Crystals that contain aluminium, computed volume per atom, band gap and minimum optical phonon frequency

This entry records calculated volume per atom, band gap and minimum optical phonon frequency for 8 crystals that contain aluminium. All values were obtained with LDA as implemented in CP2K 2026.2.

| crystal | structure | volume per atom (Å³) | band gap (eV) | min. optical phonon at Γ (cm⁻¹) |
|---|---|---|---|---|
| AlInBi2 | R3m | 33.629 | 0.00 | 29 |
| AlAgTe2 | P-42_1m | 24.576 | 0.00 | -98 |
| AlCuSn | Fmmm | 16.957 | 0.00 | 82 |
| Al3CoCu | P3m1 | 13.388 | 0.00 | 187 |
| AlGaIn2Sb4 | P-4m2 | 30.786 | 0.15 | 39 |
| AlGa5Sb6 | P31m | 27.861 | 0.16 | 39 |
| Al3SbP2 | I-4m2 | 22.528 | 0.96 | 83 |
| Al4C3 | R-3m | 11.053 | 1.40 | 174 |

There is a general tendency for the volume per atom to be smaller in crystals whose minimum optical phonon frequency is higher. AlGaIn2Sb4 and AlAgTe2 run against this tendency. AlGaIn2Sb4 has the higher minimum optical phonon frequency of the two (39 cm⁻¹ against -98 cm⁻¹), yet its volume per atom is larger (30.786 Å³ against 24.576 Å³). Where a phonon frequency appears with a minus sign in the table, it represents an imaginary mode. The structure in question is therefore not stable in this arrangement.